Crystals that contain gallium and their calculated minimum direct gaps

Calculations with RPBE in Elk 10.4.9 give the minimum direct gaps listed below for 7 crystals that contain gallium. The structures entering these calculations were taken from an earlier relaxation with LDA. The mean atomic masses are obtained from the formulas, not from the calculations.

| crystal | minimum direct gap (eV) | mean atomic mass (u) |
|---|---|---|
| GaInN2 (P-4m2) | 0.495 | 53.1 |
| GaN (wurtzite) | 2.165 | 41.9 |
| GaN (rock salt) | 3.145 | 41.9 |
| GaN (zinc blende) | 1.980 | 41.9 |
| GaN (NiAs type) | 2.063 | 41.9 |
| Al2GaP3 (P3m1) | 2.317 | 36.1 |
| GaAlN2 (P-4m2) | 3.044 | 31.2 |

The minimum direct gap broadly runs against the mean atomic mass: where the mean atomic mass is higher, the minimum direct gap is mostly smaller. The tendency does not hold for every pair. For GaN (rock salt), the mean atomic mass is higher than for Al2GaP3 (41.9 u and 36.1 u), but the minimum direct gap is larger (3.145 eV and 2.317 eV).